# Crystals with the rock-salt structure: lattice parameter a, Grüneisen parameter and Debye temperature

The table below lists the lattice parameter a, Grüneisen parameter and Debye temperature of 11 crystals with the rock-salt structure, as calculated with PET-OMAD-S in UPET.

| crystal | a (Å) | Grüneisen parameter at 300 K | elastic Debye temperature (K) |
|---|---|---|---|
| NaI | 6.4094 | 1.69 | 156.7 |
| PbSe | 6.1044 | 2.18 | 175.4 |
| BaSe | 6.5614 | 1.52 | 203.3 |
| SnSb | 6.0822 | 2.15 | 213.5 |
| YBi | 6.2359 | 1.72 | 213.6 |
| ScBi | 5.9363 | 1.67 | 232.2 |
| HfB | 4.7939 | 1.66 | 423.0 |
| InN | 4.6515 | 2.35 | 487.1 |
| HfC | 4.6103 | 1.74 | 502.7 |
| GaN | 4.2224 | 2.47 | 715.3 |
| AlN | 4.0471 | 1.83 | 1189.6 |

Of the crystals listed, AlN has the highest Debye temperature, 1189.6 K, and NaI the lowest, 156.7 K. On the whole, the crystals with the higher Debye temperature are those with the smaller lattice parameter a.

Not every pair follows this pattern. For BaSe the Debye temperature is 203.3 K and for NaI it is 156.7 K, so BaSe has the higher Debye temperature, yet the lattice parameter a of BaSe, 6.5614 Å, is larger than the 6.4094 Å of NaI. The Debye temperature decreases at every step of the series AlN 1189.6 K, GaN 715.3 K, InN 487.1 K, in which one element is replaced by the next one down its group.